Point defects in crystals that contain zinc: change in volume per atom and distance to the site's neighbours

Here are 15 point defects in crystals that contain zinc, and for each one we've got the change in volume per atom and distance to the site's neighbours, computed with optB88-vdW using SIESTA 5.4.2.

| crystal | crystal structure | defect | change in volume (%) | mean distance to neighbours (Å) |
|---|---|---|---|---|
| Li2ZnCl4 | spinel | S-doped, cell of 28 atoms | 0.4 | 2.5264 |
| ZnCdHgS3 | P3m1 | Mn-doped, +2% biaxial strain in the (0001) plane, cell of 24 atoms | 0.0 | 2.4671 |
| Li3Zn | Fm-3m | As-doped, cell of 32 atoms | -1.5 | 2.6643 |
| Zn2Cd3Te5 | Imm2 | 20% Cl | -2.9 | 2.6133 |
| ZnAg3 | P6_3/mmc | 16.7% Cu | -0.6 | 2.8602 |
| MgZn2CdS4 | R3m | In-doped, cell of 32 atoms | 2.9 | 2.6597 |
| ZnTe | R3m | 12.5% Cl, +2% biaxial strain in the (111) plane | -0.4 | 2.6672 |
| MgZn2O3 | R3 | 16.7% Cl | 13.7 | 2.5088 |
| ZnO | rock salt | 25% N | 0.1 | 2.1504 |
| MgZn3S4 | P3m1 | 6.25% As | 1.0 | 2.4538 |
| Mg7ZnO8 | P2/m | 14.3% Li | -0.9 | 2.1658 |
| MgZnCdS3 | P3m1 | In-doped, cell of 36 atoms | 1.2 | 2.6339 |
| ZnCdO2 | P3m1 | In-doped, cell of 36 atoms | 0.5 | 2.1020 |
| CdZnS2 | P3m1 | 25% Sb | 0.6 | 2.7384 |
| Mg2ZnHgO4 | Pmmm | 25% Sb, +1% biaxial strain in the (100) plane | 5.8 | 2.4354 |

- Between change in volume per atom and distance to the site's neighbours there's no clear relation in this table.
- The largest change in volume per atom in the table belongs to MgZn2O3 with 16.7% Cl, at 13.7 %, and the smallest to Zn2Cd3Te5 with 20% Cl, at -2.9 %.
- Of the crystals listed, 6 contain magnesium. Their change in volume per atom averages 3.9 %, against -0.4 % for the remaining ones.